Using VASP with r2SCAN+rVV10, we computed the elastic constant C11, elastic constant C44 and lattice parameter a for a set of 6 crystals with the cubic perovskite structure, listed in the table that follows.

| crystal | C11 (GPa) | C44 (GPa) | a (Å) |
|---|---|---|---|
| KTaO3 | 473.3 | 107.7 | 3.9877 |
| RbNbO3 | 410.3 | 113.3 | 4.0313 |
| BaZrO3 | 331.0 | 93.5 | 4.2038 |
| KTaS3 | 187.3 | 38.5 | 4.8288 |
| KTaSe3 | 148.6 | 28.1 | 5.0669 |
| KCdF3 | 140.1 | 13.9 | 4.3795 |

The lattice parameter a spans from 3.9877 Å for KTaO3 up to 5.0669 Å for KTaSe3. Sorting the table by lattice parameter a shows that the elastic constant C11 mostly goes the other way, so a larger lattice parameter a tends to go with a lower elastic constant C11. An exception to this trend shows up with KTaS3 and KCdF3. Although KTaS3 has the larger lattice parameter a of the two (4.8288 Å against 4.3795 Å), its elastic constant C11 is higher, at 187.3 GPa against 140.1 GPa. Moving down a group changes the lattice parameter a in a steady upward way here: KTaO3 3.9877 Å, KTaS3 4.8288 Å, KTaSe3 5.0669 Å.